The densities of states near the Fermi level given here for 6 crystals that contain strontium are calculated values, obtained with LDA+U in VASP 6.6.1. The geometries were taken from an earlier relaxation with PBEsol. The mean atomic mass listed in the table is obtained from the formula alone.

```
crystal            DOS within 0.2 eV of the Fermi level (states/eV per atom)  mean atomic mass (u)
SrHfTi2O6 (R32)                                                        0.042                  45.8
Sr2CrO4 (I4/mmm)                                                       0.301                  41.6
Sr2CoMoO6 (Fm-3m)                                                      0.395                  42.6
SrReTeO6 (P312)                                                        0.483                  55.3
Sr2IrO4 (I4/mmm)                                                       0.514                  61.6
Sr2RhO4 (I4/mmm)                                                       0.627                  48.9
```

Values of density of states near the Fermi level extend from 0.042 states/eV per atom, calculated for SrHfTi2O6, up to 0.627 states/eV per atom, calculated for Sr2RhO4. A general tendency is observed for the mean atomic mass and the density of states near the Fermi level to rise together. The tendency is not followed by SrHfTi2O6 and Sr2CrO4. Although the mean atomic mass of SrHfTi2O6 is higher (45.8 u against 41.6 u), its density of states near the Fermi level is lower than that of Sr2CrO4 (0.042 states/eV per atom against 0.301 states/eV per atom).